**Point defects in crystals that contain hafnium, with calculated maximum shift of a host atom, maximum atomic spin moment and maximum gap near the Fermi level**

This table gives the maximum shift of a host atom, maximum atomic spin moment and maximum gap near the Fermi level of 7 point defects in crystals that contain hafnium. The values come from r2SCAN+D3(BJ)-ATM calculations run in the unnamed code.

```
crystal,crystal structure,defect,max. shift of a host atom (Å),max. spin moment of an atom (μB),max. gap near the Fermi level (eV)
HfSF2,P4/mmm,"F vacancy, cell of 31 atoms",0.1,0.072,1.023
ZrHf2TiO8,P-42m,"Zr vacancy, cell of 47 atoms",0.3,0.334,3.191
ThHf2O6,P-31m,"Hf interstitial, cell of 28 atoms",0.3,0.351,3.667
Hf2SeS3,P3m1,"Se vacancy, cell of 23 atoms",0.0,0.000,1.121
Hf3N4,I-43d,"Hf vacancy, cell of 27 atoms",0.8,0.444,1.724
Zr2HfTiSi4O16,C2,"Si vacancy (site 1 of 3), cell of 23 atoms",0.2,0.741,1.633
Zr2HfTiO8,I-4,"Hf vacancy, cell of 47 atoms",0.2,0.743,2.369
```

The largest maximum gap near the Fermi level in the table belongs to the Hf interstitial in ThHf2O6, at 3.667 eV. The smallest belongs to the F vacancy in HfSF2, at 1.023 eV. As a rule, a larger maximum shift of a host atom comes with a larger maximum gap near the Fermi level. The trend is clear but not strict. Against the trend, the maximum gap near the Fermi level of the Hf vacancy in Hf3N4 is smaller than that of the Zr vacancy in ZrHf2TiO8, at 1.724 eV against 3.191 eV. This holds although the maximum shift of a host atom of the Hf vacancy in Hf3N4 is larger, at 0.8 Å against 0.3 Å. The mean maximum gap near the Fermi level is 2.715 eV for the 4 crystals that contain oxygen. It is 1.289 eV for the remaining crystals.